**Calculated change in volume per atom and distance to the site's neighbours, point defects in crystals that contain nickel**

9 point defects in crystals that contain nickel, each with its change in volume per atom and distance to the site's neighbours. The numbers come from my PET-OMat-S calculations in UPET 0.3.1.

```json
[
  {"crystal": "Fe5Co2NiPt2", "crystal structure": "P4/mmm", "defect": "20% Ag", "change in volume (%)": 4.2, "mean distance to neighbours (Å)": 2.81},
  {"crystal": "HfNiSi", "crystal structure": "I-4m2", "defect": "Al-doped, −0.75% biaxial strain in the (001) plane, cell of 24 atoms", "change in volume (%)": 0.6, "mean distance to neighbours (Å)": 2.53},
  {"crystal": "CoNi2Si6", "crystal structure": "Immm", "defect": "4.17% Ge", "change in volume (%)": 0.8, "mean distance to neighbours (Å)": 2.38},
  {"crystal": "LuNiSb", "crystal structure": "half-Heusler", "defect": "Sc-doped, cell of 24 atoms", "change in volume (%)": -0.8, "mean distance to neighbours (Å)": 2.67},
  {"crystal": "TiNi", "crystal structure": "P2_1/m", "defect": "8.33% Ag, −1.5% biaxial strain in the (010) plane", "change in volume (%)": 1.8, "mean distance to neighbours (Å)": 2.71},
  {"crystal": "CoNiPd2", "crystal structure": "P4/mmm", "defect": "12.5% Cu", "change in volume (%)": 0.1, "mean distance to neighbours (Å)": 2.68},
  {"crystal": "NiRu2", "crystal structure": "P-3m1", "defect": "25% Co", "change in volume (%)": -3.5, "mean distance to neighbours (Å)": 2.58},
  {"crystal": "Sr2NiMoO6", "crystal structure": "I4/m", "defect": "8.33% N", "change in volume (%)": 0.1, "mean distance to neighbours (Å)": 1.89},
  {"crystal": "InNi", "crystal structure": "CsCl type", "defect": "25% Co", "change in volume (%)": -0.2, "mean distance to neighbours (Å)": 2.72}
]
```

Fe5Co2NiPt2 with 20% Ag has the largest change in volume per atom in the table, 4.2 %. NiRu2 with 25% Co has the smallest, −3.5 %. The distance to the site's neighbours and the change in volume per atom show no clear connection here.